Point defects in crystals that contain carbon, with calculated change in volume per atom, distance to the site's neighbours and maximum gap near the Fermi level

Calculations with r2SCAN in VASP gave the change in volume per atom, distance to the site's neighbours and maximum gap near the Fermi level of 11 point defects in crystals that contain carbon, which are collected in the table.

| crystal | crystal structure | defect | change in volume (%) | mean distance to neighbours (Å) | max. gap near the Fermi level (eV) |
|---|---|---|---|---|---|
| CO2 | P4_12_12 | 25% Sb | 31.35 | 2.0188 | 2.916 |
| SiC | wurtzite | Sb-doped, cell of 48 atoms | 4.54 | 2.3412 | 2.075 |
| Al4C3 | R-3m | Si-doped, cell of 28 atoms | -1.23 | 1.9142 | 1.749 |
| Si6GeC5 | P31m | Pb-doped, cell of 36 atoms | 3.00 | 2.2616 | 1.516 |
| Si7SnC8 | F-43m | 3.12% As | 2.16 | 2.2511 | 1.446 |
| Al2CS | R3m | 25% As | 2.40 | 2.3791 | 1.366 |
| Si5SnC6 | Cm | Ga-doped, cell of 24 atoms | 1.63 | 2.0021 | 1.326 |
| CoCO3 | R-3c | 12.5% B | -0.75 | 1.3768 | 1.239 |
| K2PtC2 | P-3m1 | Cu-doped, cell of 30 atoms | -0.28 | 1.8872 | 0.834 |
| SnC | P6_3mc | 6.25% B | 0.89 | 2.2106 | 0.817 |
| Si4SnC5 | R3m | P-doped, cell of 40 atoms | 2.90 | 2.1923 | 0.270 |

The change in volume per atom ranges from -1.23 % for Si-doped Al4C3 to 31.35 % for CO2 with 25% Sb. A larger distance to the site's neighbours mostly goes together with a larger change in volume per atom in this table. Against the tendency, Al2CS with 25% As shows a larger distance to the site's neighbours than CO2 with 25% Sb (2.3791 Å against 2.0188 Å) together with a smaller change in volume per atom (2.40 % against 31.35 %). The tendency is broken by Si7SnC8 with 3.12% As and P-doped Si4SnC5 as well. The distance to the site's neighbours is larger for Si7SnC8 with 3.12% As (2.2511 Å) than for P-doped Si4SnC5 (2.1923 Å), while the change in volume per atom of Si7SnC8 with 3.12% As (2.16 %) is smaller than the change in volume per atom of P-doped Si4SnC5 (2.90 %). The distance to the site's neighbours of CO2 with 25% Sb is 2.0188 Å and that of Ga-doped Si5SnC6 is 2.0021 Å, almost equal. Their change in volume per atom, however, differs clearly: 31.35 % against 1.63 %.